For 17 crystals of space group Fm-3m, the table reports mean nearest-neighbour distance and maximum zone-centre phonon frequency without LO shift as obtained from calculations with PBE. These calculations were carried out in Quantum ESPRESSO. Unlike the other columns, the mean atomic mass comes from the formula alone.

| crystal | mean nearest-neighbour distance (Å) | mean atomic mass (u) | max. phonon at Γ, no LO shift (cm⁻¹) |
|---|---|---|---|
| Cs2HfCl6 | 2.77 | 73 | 312.9 |
| Ba2YNbO6 | 2.23 | 55 | 773.8 |
| Li3Bi | 2.91 | 57 | 309.1 |
| LaMg3 | 3.25 | 53 | 222.1 |
| Cs2AgSbCl6 | 2.92 | 71 | 252.1 |
| Ba2NiMoO6 | 2.15 | 53 | 716.6 |
| Sr2CaMoO6 | 2.16 | 41 | 815.6 |
| Na3As | 3.11 | 36 | 173.9 |
| Ca3Mg | 3.60 | 36 | 178.8 |
| Cs2AgBiCl6 | 2.96 | 80 | 255.2 |
| Rb2TeBr6 | 3.00 | 86 | 190.4 |
| Rb2TeF6 | 2.37 | 46 | 498.9 |
| Cs2AgAsCl6 | 2.80 | 66 | 248.6 |
| Rb2ZrCl6 | 2.75 | 53 | 312.9 |
| Cs2PbCl6 | 2.85 | 76 | 247.7 |
| LaH3 | 2.41 | 35 | 938.0 |
| Cs2SnCl6 | 2.77 | 66 | 279.7 |

Crystals with a higher maximum zone-centre phonon frequency without LO shift tend to have a smaller mean nearest-neighbour distance. The trend does not hold for Cs2AgBiCl6 relative to Cs2PbCl6. The maximum zone-centre phonon frequency without LO shift is higher for Cs2AgBiCl6 (255.2 cm⁻¹) than for Cs2PbCl6 (247.7 cm⁻¹). The mean nearest-neighbour distance of Cs2AgBiCl6 (2.96 Å) is nonetheless larger than that of Cs2PbCl6 (2.85 Å).

The comparison of LaH3 with Ba2NiMoO6 gives a further counterexample. Although LaH3 has a higher maximum zone-centre phonon frequency without LO shift than Ba2NiMoO6 (938.0 cm⁻¹ against 716.6 cm⁻¹), its mean nearest-neighbour distance is larger (2.41 Å against 2.15 Å). At 938.0 cm⁻¹, the maximum zone-centre phonon frequency without LO shift of LaH3 is the highest in the set. At 173.9 cm⁻¹, that of Na3As is the lowest. The series Cs2AgAsCl6 248.6 cm⁻¹, Cs2AgSbCl6 252.1 cm⁻¹, Cs2AgBiCl6 255.2 cm⁻¹ differs only in one element, taken from successive rows of one group. Along it, the maximum zone-centre phonon frequency without LO shift increases at each step. The mean maximum zone-centre phonon frequency without LO shift is 768.7 cm⁻¹ over the 3 crystals that contain oxygen. Over all other crystals it is 315.7 cm⁻¹.